**Crystals of space group C2/m and their calculated lattice parameter c and Fermi velocity**

Listed below are lattice parameter c and Fermi velocity for 9 crystals of space group C2/m. None of the values is measured, since all come from LDA calculations in CP2K.

| crystal | c (Å) | mean Fermi velocity (×10⁵ m/s) |
|---|---|---|
| MnFe3 | 4.157 | 2.952 |
| Al3Ni | 4.552 | 6.599 |
| Al3Cu | 4.755 | 11.279 |
| Se | 4.934 | 7.047 |
| InAs | 5.045 | 10.767 |
| InSb | 5.342 | 11.648 |
| NaNiO2 | 5.383 | 1.447 |
| GaInSbP | 5.856 | 10.647 |
| GaInSbAs | 6.065 | 10.521 |

InSb shows the highest Fermi velocity in the table, with 11.648 ×10⁵ m/s. NaNiO2 lies at the other end, with 1.447 ×10⁵ m/s. Knowing the Fermi velocity of a crystal in this table says little about its lattice parameter c. The 4 crystals that contain indium have a mean Fermi velocity of 10.896 ×10⁵ m/s. The remaining crystals average 5.865 ×10⁵ m/s.